Below are 15 crystals of space group P-6m2. Their formation energy, density of states near the Fermi level, volume per atom and density were calculated using PBEsol as implemented in VASP 6.6.1.

```json
[
  {"crystal": "Ga2CuSiN4", "formation energy (eV/atom)": -0.29, "DOS within 0.2 eV of the Fermi level (states/eV per atom)": 0.172, "volume per atom (Å³)": 10.3, "density (g/cm³)": 5.79},
  {"crystal": "TiV2CN2", "formation energy (eV/atom)": -1.04, "DOS within 0.2 eV of the Fermi level (states/eV per atom)": 0.733, "volume per atom (Å³)": 9.0, "density (g/cm³)": 5.85},
  {"crystal": "GaIn2BTe6", "formation energy (eV/atom)": 0.19, "DOS within 0.2 eV of the Fermi level (states/eV per atom)": 0.406, "volume per atom (Å³)": 29.2, "density (g/cm³)": 6.11},
  {"crystal": "CdGeAs4O2", "formation energy (eV/atom)": 0.00, "DOS within 0.2 eV of the Fermi level (states/eV per atom)": 0.387, "volume per atom (Å³)": 17.2, "density (g/cm³)": 6.25},
  {"crystal": "Nb4P2O", "formation energy (eV/atom)": -0.95, "DOS within 0.2 eV of the Fermi level (states/eV per atom)": 0.463, "volume per atom (Å³)": 15.4, "density (g/cm³)": 6.94},
  {"crystal": "BiSbTe4", "formation energy (eV/atom)": 0.05, "DOS within 0.2 eV of the Fermi level (states/eV per atom)": 0.715, "volume per atom (Å³)": 31.1, "density (g/cm³)": 7.50},
  {"crystal": "Al2CuPt", "formation energy (eV/atom)": -0.44, "DOS within 0.2 eV of the Fermi level (states/eV per atom)": 0.341, "volume per atom (Å³)": 14.2, "density (g/cm³)": 9.13},
  {"crystal": "Cu2SnBi", "formation energy (eV/atom)": 0.02, "DOS within 0.2 eV of the Fermi level (states/eV per atom)": 0.393, "volume per atom (Å³)": 19.7, "density (g/cm³)": 9.60},
  {"crystal": "In3Co4Au", "formation energy (eV/atom)": 0.40, "DOS within 0.2 eV of the Fermi level (states/eV per atom)": 1.129, "volume per atom (Å³)": 16.3, "density (g/cm³)": 9.91},
  {"crystal": "Zr2Hf2CN3", "formation energy (eV/atom)": -1.33, "DOS within 0.2 eV of the Fermi level (states/eV per atom)": 0.258, "volume per atom (Å³)": 12.4, "density (g/cm³)": 9.97},
  {"crystal": "In2Cu3Au", "formation energy (eV/atom)": 0.06, "DOS within 0.2 eV of the Fermi level (states/eV per atom)": 0.212, "volume per atom (Å³)": 16.1, "density (g/cm³)": 10.63},
  {"crystal": "Cu6PtRh", "formation energy (eV/atom)": -0.02, "DOS within 0.2 eV of the Fermi level (states/eV per atom)": 0.565, "volume per atom (Å³)": 12.2, "density (g/cm³)": 11.57},
  {"crystal": "NbRh6Mo", "formation energy (eV/atom)": -0.42, "DOS within 0.2 eV of the Fermi level (states/eV per atom)": 0.694, "volume per atom (Å³)": 14.0, "density (g/cm³)": 11.96},
  {"crystal": "NbW4C5", "formation energy (eV/atom)": -0.23, "DOS within 0.2 eV of the Fermi level (states/eV per atom)": 0.263, "volume per atom (Å³)": 10.5, "density (g/cm³)": 14.06},
  {"crystal": "VPt4Ge", "formation energy (eV/atom)": -0.30, "DOS within 0.2 eV of the Fermi level (states/eV per atom)": 0.952, "volume per atom (Å³)": 14.8, "density (g/cm³)": 16.90}
]
```

Of these crystals, In3Co4Au has the highest density of states near the Fermi level, at 1.129 states/eV per atom, whilst Ga2CuSiN4 has the lowest density of states near the Fermi level, at 0.172 states/eV per atom. Knowing the volume per atom of a crystal here says little about its density of states near the Fermi level.

Of the crystals listed, 5 contain copper. Their mean density of states near the Fermi level is 0.337 states/eV per atom, compared with 0.600 states/eV per atom for the rest. Although their volumes per atom are close, at 16.3 Å³ for In3Co4Au and 16.1 Å³ for In2Cu3Au, the densities of states near the Fermi level differ clearly: 1.129 states/eV per atom against 0.212 states/eV per atom.